# Table of mean nearest-neighbour distance and maximum zone-centre phonon frequency without LO shift for crystals that contain scandium

Listed here are 8 crystals that contain scandium, each with its mean nearest-neighbour distance and maximum zone-centre phonon frequency without LO shift as calculated in VASP 6.6.1 at the PBEsol level.

| crystal | structure | mean nearest-neighbour distance (Å) | max. phonon at Γ, no LO shift (cm⁻¹) |
|---|---|---|---|
| MgSc2Al | Heusler | 2.98 | 284 |
| Sc2TeSe2 | I-4m2 | 2.64 | 292 |
| MgScNO | P4/mmm | 2.18 | 541 |
| YSc2N3 | Immm | 2.26 | 549 |
| ScAgO2 | R-3m | 2.06 | 635 |
| YSc4InN6 | Cm | 2.24 | 637 |
| ScTiO3 | cubic perovskite | 2.06 | 716 |
| KScTi2O6 | I-42m | 2.04 | 792 |

MgSc2Al shows the largest mean nearest-neighbour distance in this set, 2.98 Å, and KScTi2O6 the smallest, 2.04 Å. Sorting the table by mean nearest-neighbour distance shows the maximum zone-centre phonon frequency without LO shift mostly falling, so crystals with a larger mean nearest-neighbour distance usually have a lower maximum zone-centre phonon frequency without LO shift. YSc2N3 and MgScNO break the pattern: YSc2N3 has the larger mean nearest-neighbour distance of the two (2.26 Å versus 2.18 Å), and still its maximum zone-centre phonon frequency without LO shift (549 cm⁻¹) is higher than that of MgScNO (541 cm⁻¹).